The table below holds 7 crystals of space group R3m. Its columns give the mean nearest-neighbour distance, maximum zone-centre phonon frequency without LO shift and Debye temperature. The values come from calculations with Stillinger-Weber in LAMMPS 22 Jul 2025.

\begin{tabular}{lrrr}
\hline
crystal & mean nearest-neighbour distance (Å) & max. phonon at Γ, no LO shift (cm⁻¹) & elastic Debye temperature (K) \\
\hline
Cd7Se3S4 & 2.547 & 369.9 & 294.2 \\
Zn5Cd2S7 & 2.359 & 459.6 & 331.1 \\
Zn5Cd2Te7 & 2.659 & 273.3 & 203.4 \\
Zn4HgTe5 & 2.652 & 275.3 & 187.8 \\
Zn2TeSe & 2.510 & 314.2 & 276.7 \\
Hg5TeSeS3 & 2.576 & 340.2 & 171.8 \\
Zn5Cd2Se7 & 2.471 & 328.9 & 268.2 \\
\hline
\end{tabular}

Crystals with a larger mean nearest-neighbour distance mostly have a lower Debye temperature. This is a tendency, not a strict rule. One exception is Cd7Se3S4 against Zn5Cd2Se7. Cd7Se3S4 has the larger mean nearest-neighbour distance (2.547 Å against 2.471 Å). Yet its Debye temperature is higher: 294.2 K against 268.2 K. The range of the mean nearest-neighbour distance runs from 2.359 Å for Zn5Cd2S7 to 2.659 Å for Zn5Cd2Te7. The series Zn5Cd2S7 2.359 Å, Zn5Cd2Se7 2.471 Å, Zn5Cd2Te7 2.659 Å replaces one element by the next one down its group. The mean nearest-neighbour distance goes up every time.